Crystals of space group P3m1 that contain sulfur: static permittivity, bulk modulus, longitudinal speed of sound and elastic constant C11

We calculated static permittivity, bulk modulus, longitudinal speed of sound and elastic constant C11 for 10 crystals of space group P3m1 that contain sulfur. The method was PBEsol. The program was VASP 6.6.1. The results are listed below.

\begin{tabular}{lrrrr}
\hline
crystal & static relative permittivity & bulk modulus (GPa) & longitudinal speed of sound (km/s) & C11 (GPa) \\
\hline
YAgS2 & 14.30 & 72.7 & 4.5 & 116.61 \\
Al2CS & 11.59 & 95.4 & 8.1 & 222.81 \\
Zn3CdSeS3 & 9.57 & 69.2 & 4.7 & 104.31 \\
Zn2BeCd3S6 & 9.56 & 68.6 & 4.8 & 93.69 \\
CdZnS2 & 9.39 & 67.4 & 4.6 & 95.65 \\
MgZn2Cd3S6 & 9.08 & 65.0 & 4.7 & 91.62 \\
Zn2BeSeS2 & 9.08 & 77.4 & 5.5 & 128.76 \\
MgZnCd2S4 & 8.69 & 63.3 & 4.7 & 88.92 \\
Mg3Zn2CdS6 & 8.03 & 64.2 & 5.3 & 93.80 \\
Mg2SeS & 7.08 & 52.7 & 5.2 & 76.43 \\
\hline
\end{tabular}

The static permittivity ranges from 7.08 for Mg2SeS to 14.30 for YAgS2. Crystals with a higher static permittivity mostly have a higher bulk modulus as well. Zn2BeCd3S6 and Zn2BeSeS2 run against this tendency. The static permittivity of Zn2BeCd3S6 is higher, at 9.56 against 9.08. Yet its bulk modulus is lower, at 68.6 GPa against 77.4 GPa. The 4 crystals that contain magnesium have a mean static permittivity of 8.22. The others have a mean of 10.58.